This entry collects Fermi velocity and lattice parameter a for 7 crystals of space group P4/mmm. The values come from BLYP calculations carried out in SIESTA.

```
crystal  mean Fermi velocity (×10⁵ m/s)  a (Å)
La2ZnPd                            3.55  3.833
La2ZnRh                            3.67  3.774
ZrHfN2                             9.54  3.273
HfTi3                              2.68  3.029
TiAl                               3.60  2.854
VIr                                4.13  2.799
NiCu                               2.77  2.541
```

The lattice parameter a shows no obvious dependence on the Fermi velocity across the table.